## Calculated surface energy and mean nearest-neighbour distance for films with (110) faces

The table below lists the surface energy and mean nearest-neighbour distance of 15 films with (110) faces. All values were calculated with PET-OMat-S in UPET 0.3.1.

```
crystal	crystal structure	film	surface energy (J/m²)	mean nearest-neighbour distance (Å)
InBi(110)	zinc blende	14.5 Å	0.2	2.962
GaAlAs2(110)	P4/mmm	13.4 Å	0.3	2.588
LiPb(110)	CsCl type	9.9 Å	0.4	3.077
Zn3SO2(110)	Cmc2_1	10.4 Å	0.5	2.026
TiCrN2(110)	P4/mmm	8.3 Å	0.9	2.045
AlPd(110)	CsCl type	10.9 Å	1.1	2.611
TaAs(110)	I4_1md	3.6 Å	1.7	2.583
HfTiSi2Ge2(110)	F222	8.6 Å	1.7	2.588
VMnN(110)	I4_1md	5.6 Å	2.0	1.884
NiPt(110)	P4/mmm	7.6 Å	2.1	2.599
ZrN(110)	rock salt	11.3 Å	2.3	2.217
Fe5Co2Ni3(110)	P2/m	8.5 Å	2.5	2.414
Fe(110)	bcc	11.8 Å	2.6	2.455
Mo(110)	bcc	6.6 Å	2.8	2.666
W(110)	bcc	4.5 Å	3.0	2.601
```

The crystal with the highest surface energy is W(110) (3.0 J/m²), and the one with the lowest surface energy is InBi(110) (0.2 J/m²). In this table, the surface energy and the mean nearest-neighbour distance do not seem to be related in any clear way.